The table below lists 14 crystals that contain thorium. For each crystal it gives the minimum optical phonon frequency and density. All values were calculated with r2SCAN in VASP 6.6.1.

\begin{tabular}{lrrr}
\hline
crystal & structure & min. optical phonon at Γ (cm⁻¹) & density (g/cm³) \\
\hline
Th3Ge2 & P4/mbm & 65 & 10.50 \\
ThB12 & Fm-3m & 250 & 5.48 \\
ThVB4 & Cmmm & 135 & 8.24 \\
ThPd2Si2 & I4/mmm & 87 & 9.32 \\
ThHg2 & P6\_3/mmc & 58 & 13.48 \\
Th3Al2 & P4/mbm & 47 & 9.04 \\
ThSbS & P4/nmm & 60 & 8.46 \\
ThOs2B2 & Fddd & 58 & 13.84 \\
ThAl2 & P6/mmm & 146 & 6.76 \\
ThRu2 & cubic Laves & 27 & 12.93 \\
ThNi2Ge2 & I4/mmm & 46 & 9.81 \\
ThTiB4 & Cmmm & 127 & 7.82 \\
Th2BiN2 & I4/mmm & 51 & 9.94 \\
Th2SbN2 & I4/mmm & 62 & 8.93 \\
\hline
\end{tabular}

Let us start with the density. ThOs2B2 has the highest density in the table, at 13.84 g/cm³. ThB12 has the lowest, at 5.48 g/cm³. The density and the minimum optical phonon frequency tend to move in opposite directions. Where the density is higher, the minimum optical phonon frequency is usually lower. A few crystals may not follow this. The trend has exceptions, and Th3Ge2 and Th3Al2 are one example. Th3Ge2 has a higher density than Th3Al2 (10.50 g/cm³ versus 9.04 g/cm³). Still, the minimum optical phonon frequency of Th3Ge2 is higher (65 cm⁻¹ versus 47 cm⁻¹).